**Table of outward shift of the neighbours and density of states near the Fermi level for point defects in crystals that contain nickel**

For 18 point defects in crystals that contain nickel, the outward shift of the neighbours and density of states near the Fermi level listed here were obtained from calculations with r2SCAN, carried out in the unnamed code.

| crystal | crystal structure | defect | mean outward shift of neighbours (Å) | DOS within 0.4 eV of the Fermi level (states/eV per atom) |
|---|---|---|---|---|
| Ni2Cu7 | P-31m | Cu vacancy (next to 10 Cu and 2 Ni), cell of 26 atoms | -0.02 | 0.57 |
| NiPdSi2 | Pmn2_1 | Si vacancy (site 1 of 2), cell of 31 atoms | 0.00 | 0.26 |
| ZnNi2Ge | Heusler | Ni-on-Zn antisite, cell of 32 atoms | 0.01 | 0.49 |
| Ni4CuAuSn2 | R-3m | Ni vacancy (next to 1 Au, 3 Cu, 6 Ni and 4 Sn), cell of 31 atoms | -0.02 | 0.49 |
| MgNi4S8 | R-3m | Ni vacancy (site 2 of 2), cell of 25 atoms | 0.02 | 0.48 |
| Ni2Pt2SiGe3 | Pm | Pt vacancy (next to 4 Ge, 4 Ni and 2 Si), cell of 31 atoms | -0.11 | 0.31 |
| Al3Ni | Cmmm | Al vacancy (next to 8 Al and 4 Ni), cell of 47 atoms | -0.16 | 0.38 |
| NiSi2 | I4/mcm | Ni-on-Si antisite, +0.8% biaxial strain in the (001) plane, cell of 24 atoms | 0.12 | 0.30 |
| Ti2CoNi2Si4 | P3m1 | Ni-on-Co antisite, cell of 36 atoms | 0.03 | 0.26 |
| InNi3Sn2 | P6/mmm | Sn vacancy, cell of 35 atoms | 0.04 | 0.45 |
| Ni3PtSi4 | Pm | Pt-on-Ni antisite (site 2 of 3), cell of 32 atoms | 0.07 | 0.26 |
| CoNi3Si8 | R-3m | Ni vacancy (site 1 of 2), cell of 35 atoms | -0.11 | 0.22 |
| Ni3W2Si | P6_3/mmc | W vacancy, cell of 35 atoms | -0.01 | 0.85 |
| NiAg2Sn | P4/nmm | Ag-on-Sn antisite, cell of 32 atoms | 0.04 | 0.44 |
| AlNi | CsCl type | Ni vacancy, cell of 31 atoms | -0.04 | 0.42 |
| ZrNi3 | P6_3/mmc | Zr-on-Ni antisite, cell of 24 atoms | 0.08 | 0.50 |
| Ti2CoNiSi8 | Cmmm | Ni-on-Si antisite (next to 2 Co, 4 Si and 2 Ti), cell of 24 atoms | -0.02 | 0.42 |
| Al2NiPt | I4/mmm | Ni-on-Al antisite (site 2 of 2), cell of 32 atoms | -0.01 | 0.45 |

The values of the density of states near the Fermi level and those of the outward shift of the neighbours vary independently of one another, as far as this table shows. Of the crystals in the table, the W vacancy in Ni3W2Si has the highest density of states near the Fermi level, at 0.85 states/eV per atom, and the Ni vacancy in CoNi3Si8 the lowest, at 0.22 states/eV per atom.